The c-axis lattice thermal conductivity at 300 K, density and volume per atom of crystals of space group R-3m that contain oxygen from calculation

I ran PET-OMat-S calculations in UPET for 6 crystals of space group R-3m that contain oxygen, and the table gives their c-axis lattice thermal conductivity at 300 K, density and volume per atom. Mean atomic masses are taken from the formulas and are not calculated results.

| crystal | mean atomic mass (u) | c-axis lattice thermal conductivity at 300 K (W/(m K)) | density (g/cm³) | volume per atom (Å³) |
|---|---|---|---|---|
| Mg2ZnCdO4 | 36.30 | 3.95 | 5.6 | 10.8 |
| Al2CO | 20.49 | 11.04 | 3.4 | 10.1 |
| Mg3Zn2O5 | 28.37 | 4.77 | 4.8 | 9.9 |
| GaAgO2 | 52.40 | 23.12 | 7.0 | 12.5 |
| SrHgO2 | 80.05 | 11.96 | 6.3 | 21.1 |
| Mg3Cd2O5 | 37.77 | 4.43 | 5.6 | 11.2 |

At the top of the density range is GaAgO2 with 7.0 g/cm³, and at the bottom is Al2CO with 3.4 g/cm³. Where the density is higher, the mean atomic mass is mostly higher too. GaAgO2 does not follow this: its density is higher than that of SrHgO2 (7.0 g/cm³ against 6.3 g/cm³), yet its mean atomic mass is lower (52.40 u against 80.05 u). The volume per atom of SrHgO2 is 21.1 Å³, while that of GaAgO2 is 12.5 Å³. This difference is why SrHgO2 is less dense despite its heavier atoms.